Here are the maximum atomic spin moment and maximum gap near the Fermi level for 6 point defects in crystals that contain magnesium. All values were calculated with revPBE, using SIESTA. Before these calculations, the structures had been relaxed with LDA.

```
crystal    crystal structure                                             defect  max. spin moment of an atom (μB)  max. gap near the Fermi level (eV)
Mg2TiGeO6                 R3                         Bi-doped, cell of 40 atoms                             0.189                               1.550
MgTiBi2O6                 R3  Ti-on-Bi antisite (site 2 of 2), cell of 30 atoms                             0.367                               2.092
MgZnO2                  R-3m                         Cu-doped, cell of 28 atoms                             0.591                               1.847
Mg4Se3S                  R3m         Mg vacancy (site 2 of 4), cell of 31 atoms                             0.541                               2.273
Mg2SiSnN4                I-4         Mg vacancy (site 2 of 2), cell of 31 atoms                             0.457                               1.751
MgSiO3                  C2/m                          N-doped, cell of 30 atoms                             0.674                               3.429
```

Crystals with a larger maximum gap near the Fermi level mostly have a larger maximum atomic spin moment as well. This does not hold for the Ti-on-Bi antisite in MgTiBi2O6 and Cu-doped MgZnO2. Although the Ti-on-Bi antisite in MgTiBi2O6 has a larger maximum gap near the Fermi level, 2.092 eV against 1.847 eV, its maximum atomic spin moment of 0.367 μB is smaller than the 0.591 μB of Cu-doped MgZnO2. The smallest maximum gap near the Fermi level belongs to Bi-doped Mg2TiGeO6, at 1.550 eV. The largest belongs to N-doped MgSiO3, at 3.429 eV.